The density of states near the Fermi level and substitution energy of point defects in crystals that contain tantalum from calculation

The table lists the density of states near the Fermi level and substitution energy of 9 point defects in crystals that contain tantalum. I calculated all values with PBEsol in VASP.

| crystal | crystal structure | defect | DOS within 0.4 eV of the Fermi level (states/eV per atom) | substitution energy (eV) |
|---|---|---|---|---|
| Ta2V3Mn | R-3m | Nb-doped, cell of 24 atoms | 0.64 | 0.76 |
| TaNbCo6 | P4/mmm | Mo-doped, cell of 32 atoms | 1.02 | 0.76 |
| Ta2Nb4C3 | Cm | Mo-doped, cell of 27 atoms | 0.43 | 0.51 |
| TaAlRu2 | P4/mmm | Pt-doped, cell of 32 atoms | 0.37 | 0.38 |
| TiTa4Mo5 | P4/mmm | Hf-doped, cell of 40 atoms | 0.92 | 0.17 |
| TaWSi4 | Cmmm | V-doped, cell of 36 atoms | 0.26 | -0.06 |
| TiTaNb2C4 | P2/m | Sc-doped, cell of 32 atoms | 0.32 | -0.23 |
| Ta5NbN6 | Cm | Zr-doped, cell of 24 atoms | 0.10 | -1.20 |
| Ba2LaTaCu2O8 | P4/mmm | Ga-doped, cell of 28 atoms | 0.10 | -2.55 |

The density of states near the Fermi level and the substitution energy tend to move together in this set: crystals with a higher density of states near the Fermi level usually have a higher substitution energy. Hf-doped TiTa4Mo5 does not follow this: its density of states near the Fermi level is higher than that of Mo-doped Ta2Nb4C3 (0.92 states/eV per atom against 0.43 states/eV per atom), yet its substitution energy is lower (0.17 eV against 0.51 eV). The defects carry no charge, and each energy is for exchange of atoms with the pure elements.